**Table of densities of states near the Fermi level for crystals of space group Pmmm**

Listed here are 8 crystals of space group Pmmm with their densities of states near the Fermi level, calculated at the WC level using FLEUR. The structures used here had previously been relaxed with PBEsol. The mean atomic mass follows directly from the formula and does not depend on the calculations.

| crystal | mean atomic mass (u) | DOS within 0.2 eV of the Fermi level (states/eV per atom) |
|---|---|---|
| VNiPt | 101.57 | 0.80 |
| Ti3VSi4 | 38.36 | 0.62 |
| Ti4AlGa3 | 53.45 | 0.76 |
| ZrNbMo2Si4 | 61.05 | 0.57 |
| Fe3Co3Pt2 | 91.81 | 1.06 |
| AlCoRh | 62.94 | 0.82 |
| CoNi2Pt | 92.85 | 1.22 |
| ZrTi3Si4 | 43.40 | 0.58 |

The density of states near the Fermi level is highest for CoNi2Pt and lowest for ZrNbMo2Si4, with values of 1.22 states/eV per atom and 0.57 states/eV per atom. The table shows a general trend of higher mean atomic masses in crystals with higher densities of states near the Fermi level. Ti3VSi4 does not fit this tendency: its density of states near the Fermi level is higher than that of ZrNbMo2Si4 (0.62 states/eV per atom against 0.57 states/eV per atom), yet its mean atomic mass is lower (38.36 u against 61.05 u). Fe3Co3Pt2 and VNiPt also depart from the tendency. Although the density of states near the Fermi level of Fe3Co3Pt2 is higher, at 1.06 states/eV per atom compared with 0.80 states/eV per atom for VNiPt, its mean atomic mass (91.81 u) is lower than that of VNiPt (101.57 u).